### The elastic constant C44 and estimated Vickers hardness of crystals of two elements

The following data cover 7 crystals of two elements. Their elastic constant C44 and estimated Vickers hardness were calculated with HSE06, using VASP.

| crystal | C44 (GPa) | estimated Vickers hardness (GPa) |
|---|---|---|
| InP (wurtzite) | 29.9 | 5.4 |
| SiSn (P6_3mc) | 37.1 | 6.6 |
| GaP (wurtzite) | 47.1 | 8.6 |
| SiGe (P6_3mc) | 54.4 | 9.7 |
| GaN (wurtzite) | 101.0 | 17.7 |
| AlN (wurtzite) | 123.2 | 20.0 |
| SiC (P6_3mc) | 172.3 | 30.6 |

At 172.3 GPa, the elastic constant C44 of SiC is the highest in the table. The elastic constant C44 of InP, at 29.9 GPa, is the lowest. Without a single exception, a crystal ranked higher by elastic constant C44 is also ranked higher by estimated Vickers hardness.